# Calculated electron affinity, ionisation energy and minimum direct gap of films with (10-10) faces

Listed below are 11 films with (10-10) faces together with their electron affinity, ionisation energy and minimum direct gap. These values were obtained from calculations with HSE06@PBE performed in GPAW. These calculations were performed on structures relaxed in advance with PBEsol.

| crystal | crystal structure | film | electron affinity (eV) | ionisation energy (eV) | minimum direct gap (eV) |
|---|---|---|---|---|---|
| GaSb(10-10) | – | 11 Å, Sb at the surface | 3.8 | 4.71 | 1.224 |
| Ca2HN(10-10) | P-3m1 | 15.0 Å | 1.3 | 2.68 | 1.492 |
| Pb6SeS5(10-10) | P-3m1 | 3.6 Å | 3.5 | 4.95 | 1.577 |
| Li3N(10-10) | P6/mmm | 9.4 Å | 1.8 | 3.66 | 2.097 |
| LiAuF6(10-10) | R-3 | 4.3 Å | 7.0 | 9.39 | 2.441 |
| MgTe(10-10) | P6_3mc | 11.8 Å | 3.4 | 6.15 | 2.766 |
| GaInO3(10-10) | P6_3/mmc | 5.8 Å | 4.7 | 7.61 | 2.874 |
| AlGa5N6(10-10) | P31m | 9.5 Å | 3.4 | 6.80 | 3.350 |
| LiAgCl2(10-10) | R-3m | 5.4 Å | 3.1 | 7.10 | 3.986 |
| MgO(10-10) | P6_3/mmc | 12.1 Å | 1.9 | 6.54 | 4.663 |
| BeO(10-10) | wurtzite | 7.0 Å | 1.1 | 8.40 | 7.275 |

In most cases, a larger minimum direct gap was accompanied by a higher ionisation energy. A comparison of MgO(10-10) and LiAuF6(10-10) gave a contrary result: MgO(10-10) had a larger minimum direct gap (4.663 eV, against 2.441 eV for LiAuF6(10-10)), but its ionisation energy was lower (6.54 eV, against 9.39 eV). Averaged over the 3 crystals that contain oxygen, the minimum direct gap was 4.937 eV, compared with 2.367 eV for the remaining crystals.